For 11 crystals of three elements, formation energy and band gap were calculated with PBEsol in GPAW. The table sums up what came out. Keep in mind that the mean atomic mass is taken from the formula rather than calculated.

```
crystal    structure  mean atomic mass (u)  formation energy (eV/atom)  band gap (eV)
Be4HgTe5         I-4                 87.46                      -0.302            1.8
Hf3Si3N8          C2                 52.27                      -1.248            1.7
Ag2SO4          Fddd                 44.54                      -0.867            1.1
ZnAg2O4       I4_1/a                 49.30                      -0.404            0.9
Rb2Pd3Te4       Fddd                111.18                      -0.618            0.4
Zn3HgSe4        P3m1                 89.08                      -0.531            0.2
In2AgAu         Pmma                133.62                      -0.121            0.0
WSiGe2         P-4m2                 89.30                       0.954            0.0
AgBiTe2         R-3m                143.01                      -0.132            0.0
Pt6Si2Ge        Fmmm                144.36                      -0.612            0.0
Cs4Sb3Br3         Cm                113.66                      -1.005            0.0
```

In most cases a higher mean atomic mass goes along with a smaller band gap. The trend breaks for Be4HgTe5 and Ag2SO4. With 87.46 u against 44.54 u, the mean atomic mass of Be4HgTe5 is higher, while its band gap of 1.8 eV is larger than the 1.1 eV of Ag2SO4.